Results for crystals of space group P3m1: formation energy, minimum direct gap and effective hole mass

The table below lists formation energy, minimum direct gap and effective hole mass for 15 crystals of space group P3m1. All values were calculated with r2SCAN in GPAW.

| crystal | formation energy (eV/atom) | minimum direct gap (eV) | hole mass (mₑ) |
|---|---|---|---|
| Zn5HgTe3S3 | −0.597 | 0.511 | 0.3 |
| TiSi2C3 | −0.239 | 0.898 | 0.6 |
| Zn5HgTe6 | −0.502 | 0.968 | 0.3 |
| Mg5Hg3SeS7 | −1.113 | 1.019 | 0.5 |
| ZnCd2HgS4 | −0.697 | 1.095 | 0.4 |
| Zn5SnTe6 | −0.454 | 1.106 | 0.4 |
| Mg3Cd3Te5Se | −0.842 | 1.199 | 0.4 |
| MgCdHgS3 | −0.908 | 1.202 | 0.4 |
| Zn5PbS6 | −0.879 | 1.294 | 0.6 |
| MgPbS2 | −1.023 | 1.874 | 0.7 |
| ZrHfTiO6 | −3.469 | 2.406 | 0.7 |
| MgZrN2 | −1.522 | 3.406 | 0.6 |
| SiC5 | 0.404 | 3.640 | 0.5 |
| ZrSi2GeO8 | −2.635 | 4.835 | 1.8 |
| TiSi3O8 | −2.947 | 4.847 | 1.5 |

The minimum direct gap ranges from 0.511 eV for Zn5HgTe3S3 to 4.847 eV for TiSi3O8. Sorting by effective hole mass roughly sorts by minimum direct gap too. A larger effective hole mass mostly means a larger minimum direct gap.

The trend fails for TiSi2C3 and MgCdHgS3. Of the two, TiSi2C3 has the larger effective hole mass, at 0.6 mₑ against 0.4 mₑ. Yet its minimum direct gap of 0.898 eV is smaller than the 1.202 eV of MgCdHgS3. For crystals that contain oxygen (3 of them), the average minimum direct gap is 4.029 eV. For the others it is 1.518 eV.